The table below covers 12 crystals with the cubic perovskite structure. For each one it gives the lattice parameter a and transverse speed of sound as I computed them with PET-OMat-S in UPET.

```
crystal  a (Å)  transverse speed of sound (km/s)
NdNiO3    3.82                              3.53
CsBaI3    6.79                              1.01
SrZrO3    4.17                              4.14
BaZrO3    4.23                              3.89
PbZrO3    4.19                              3.15
CsCaF3    4.58                              2.61
RbHgBr3   5.65                              1.26
KGeI3     5.96                              1.65
PbTiO3    3.97                              3.33
RbPbBr3   5.98                              1.35
CsCaCl3   5.47                              2.17
KMgF3     4.05                              3.77
```

The transverse speed of sound and the lattice parameter a run against each other fairly well: a higher transverse speed of sound mostly means a smaller lattice parameter a, with some exceptions. It doesn't hold for every pair. For SrZrO3 I get a transverse speed of sound of 4.14 km/s and a lattice parameter a of 4.17 Å, for NdNiO3 a transverse speed of sound of 3.53 km/s and a lattice parameter a of 3.82 Å, so SrZrO3 has the higher transverse speed of sound but its lattice parameter a is larger. The mean transverse speed of sound is 3.61 km/s among the 5 crystals that contain oxygen, against 1.97 km/s among those that don't. Of all the entries, SrZrO3 comes out with the highest transverse speed of sound (4.14 km/s), while the lowest transverse speed of sound belongs to CsBaI3 (1.01 km/s).